# Calculated band gaps for crystals that contain sulfur

For 13 crystals that contain sulfur I computed the band gaps using HISS+SOC as implemented in the unnamed code. The values are collected below. Before these calculations I relaxed the structures with HSE06. The mean atomic mass is determined by the formula and is not a computed result.

```
crystal,structure,band gap (eV),mean atomic mass (u)
CuCSN,R3m,4.03,30.4
Cu4SeC4S3N4,R3m,3.89,33.3
Cu2SeC2SN2,Pm,3.74,36.3
Cu4Se3C4SN4,R3m,3.61,39.2
Mg2ZnSe2S,Cmc2_1,3.89,50.7
YS2,C2/m,3.37,51.0
MgAg2GeSe2S2,Fmm2,1.84,66.8
ZnAg2GeSe2S2,Fmm2,1.47,72.0
CdAg2GeSe2S2,Fmm2,1.54,77.9
Ag2SnSeS2,Cmc2_1,1.57,79.6
Ag2HgGeSe2S2,Fmm2,1.19,88.9
CdAg2SnTe3S,Cc,0.82,107.7
CdAg2SnTe3S,P1,1.12,107.7
```

The largest band gap here belongs to CuCSN, at 4.03 eV. At the other end is CdAg2SnTe3S (Cc), with 0.82 eV. Crystals with a larger band gap mostly have a lower mean atomic mass, though not without exceptions. An exception I find is Ag2SnSeS2, whose band gap (1.57 eV) is larger than that of ZnAg2GeSe2S2 (1.47 eV) while its mean atomic mass (79.6 u) is higher than that of ZnAg2GeSe2S2 (72.0 u). Mean band gap: 1.36 eV over the 7 crystals that contain silver, 3.75 eV over the rest.